Calculated values of density, elastic constant C11 and formation energy for 9 crystals of space group R-3m follow. Method: r2SCAN. Program: the unnamed code. Mean atomic masses follow from the formulas, not from the calculations.

\begin{tabular}{lrrrr}
\hline
crystal & density (g/cm³) & mean atomic mass (u) & C11 (GPa) & formation energy (eV/atom) \\
\hline
AlFeAu2O4 & 9.582 & 68 & 258.39 & -1.547 \\
GePb4Te5 & 7.708 & 154 & 79.47 & -0.392 \\
AlIn3N4 & 7.700 & 53 & 365.35 & -0.194 \\
GaAgO2 & 7.270 & 52 & 259.11 & -1.423 \\
ScInN2 & 6.499 & 47 & 397.81 & -1.032 \\
GeSn4Te5 & 6.324 & 119 & 86.48 & -0.204 \\
Ca3La3Pb2 & 6.066 & 119 & 73.12 & -0.468 \\
MgSn2Sb2 & 5.897 & 101 & 88.58 & -0.113 \\
KInSe2 & 4.732 & 78 & 73.77 & -1.056 \\
\hline
\end{tabular}

Where the mean atomic mass is higher, the elastic constant C11 is mostly lower. Against this, GeSn4Te5 has a higher mean atomic mass than KInSe2 (119 u against 78 u) but a higher elastic constant C11 (86.48 GPa against 73.77 GPa). ScInN2 has the highest elastic constant C11 in the table (397.81 GPa), Ca3La3Pb2 the lowest elastic constant C11 (73.12 GPa).